# Results for crystals that contain gallium: volume per atom, density of states near the Fermi level and formation energy

We calculated volume per atom, density of states near the Fermi level and formation energy for 7 crystals that contain gallium with PBEsol in VASP 6.6.1, and the results are collected in the table below. The mean atomic mass in the table is not a calculated result. It follows directly from the formula.

| crystal | mean atomic mass (u) | volume per atom (Å³) | DOS within 0.2 eV of the Fermi level (states/eV per atom) | formation energy (eV/atom) |
|---|---|---|---|---|
| GaCuSe2 (P3m1) | 72.80 | 21.8 | 0.2 | -0.38 |
| GaFe2Sb (Pmn2_1) | 75.79 | 14.7 | 0.6 | -0.01 |
| LuYGa2In4 (Pmm2) | 107.83 | 21.8 | 0.4 | -0.45 |
| VGaC2 (P3m1) | 36.17 | 11.9 | 0.3 | 0.48 |
| Ga2InSbN2 (P3m1) | 67.34 | 16.7 | 0.2 | -0.26 |
| GaAgAu2 (F-43m) | 142.88 | 16.7 | 0.4 | -0.05 |
| LaMnGa2 (P4/mmm) | 83.32 | 18.8 | 0.8 | -0.25 |

Sorting by formation energy mostly sorts by volume per atom in reverse: crystals with a higher formation energy generally show a smaller volume per atom. LaMnGa2 and Ga2InSbN2 are a case where it does not hold. LaMnGa2 has -0.25 eV/atom for formation energy and Ga2InSbN2 has -0.26 eV/atom, yet the volume per atom of LaMnGa2 is larger, at 18.8 Å³ against 16.7 Å³.